The following table gives band gaps for 10 crystals that contain tellurium. These are calculated values, obtained with VASP at the mBJ level. Relaxed structures from r2SCAN served as the starting point for these calculations. Unlike the other columns, the mean atomic mass is fixed by the formula and not calculated.

| crystal | structure | mean atomic mass (u) | band gap (eV) |
|---|---|---|---|
| In2CuAgTe2Se2 | C2 | 102 | 0.6 |
| Cd2Hg6Te6SeS | Pm | 144 | 0.3 |
| In2CuAsTe2 | I-4m2 | 104 | 0.4 |
| Pb2Sb2Te3S2 | Cm | 123 | 0.4 |
| Ge2Sb2Te5 | Cm | 114 | 0.0 |
| Mg5CdTe6 | Cm | 83 | 2.9 |
| K2Te | antifluorite | 69 | 3.9 |
| AlInAg2Te4 | I-4 | 108 | 1.4 |
| ZnCu2SiTe4 | I-42m | 91 | 0.7 |
| MnCdTe2 | Cm | 106 | 1.8 |

There is a general tendency for the mean atomic mass to be lower where the band gap is larger. Compare AlInAg2Te4 with In2CuAgTe2Se2: band gap 1.4 eV against 0.6 eV, mean atomic mass 108 u against 102 u. Here the larger band gap comes with a higher mean atomic mass, contrary to the tendency. For band gap, the extremes are K2Te at 3.9 eV and Ge2Sb2Te5 at 0.0 eV, the former being the largest and the latter the smallest in the table.